For 10 crystals of space group R3 I have put together the band gap and maximum atomic spin moment below. None of these numbers are measured. They come from r2SCAN calculations run in VASP. Before these calculations, the structures were relaxed with PBE, which is a different method from the one used for the values here. The mean atomic mass is not a result of the calculations. It follows directly from the formula.

```
crystal	band gap (eV)	max. spin moment of an atom (μB)	mean atomic mass (u)
BaHfFe2O6	1.7	3.98	52.35
Fe4Si3Ge	0.0	1.33	47.53
Cr2BiPO6	1.1	2.84	43.99
AlFeBi2O6	1.7	4.09	59.68
VAl3O6	0.9	1.84	22.79
GaFeSbAsO6	1.4	4.08	41.82
VAl2BiO6	0.0	1.90	40.99
FeNi2PO6	0.0	1.63	30.02
GaFeBi2O6	1.7	4.07	63.95
InFeBi2O6	1.8	4.07	68.46
```

There is a tendency for a larger maximum atomic spin moment to go with a larger band gap. It is a tendency, not a strict rule. An example that does not fit is AlFeBi2O6, whose maximum atomic spin moment of 4.09 μB is larger than the 4.07 μB of InFeBi2O6, while its band gap, at 1.7 eV, is smaller than the 1.8 eV of InFeBi2O6.